Here are 11 crystals that contain tantalum with their density and bulk modulus. The values were calculated with r2SCAN+rVV10, using VASP.

\begin{tabular}{lrrr}
\hline
crystal & structure & density (g/cm³) & bulk modulus (GPa) \\
\hline
TaAlRu2 & Heusler & 11.759 & 265.7 \\
KTaO3 & cubic perovskite & 7.019 & 214.5 \\
TaB2 & P6/mmm & 12.300 & 319.1 \\
TaC & rock salt & 14.425 & 344.1 \\
TaSi2 & I4/mmm & 9.070 & 193.9 \\
TaSi2 & P6\_222 & 9.130 & 199.3 \\
KTaSe3 & cubic perovskite & 5.833 & 75.0 \\
TaRu3 & Cu3Au type & 13.875 & 306.9 \\
Ta4GeC3 & P-43m & 10.729 & 186.0 \\
KTaS3 & cubic perovskite & 4.664 & 92.0 \\
TaFeSb & half-Heusler & 11.562 & 194.2 \\
\hline
\end{tabular}

The bulk modulus is highest for TaC (344.1 GPa) and lowest for KTaSe3 (75.0 GPa). There is a tendency for a higher density to go with a higher bulk modulus. It is a tendency, not a strict rule. Compare Ta4GeC3 with KTaO3: the density is 10.729 g/cm³ for Ta4GeC3 and 7.019 g/cm³ for KTaO3, so Ta4GeC3 has the higher density. Even so, its bulk modulus of 186.0 GPa is lower than the 214.5 GPa of KTaO3. The 3 crystals that contain potassium have a mean bulk modulus of 127.2 GPa, the others one of 251.2 GPa.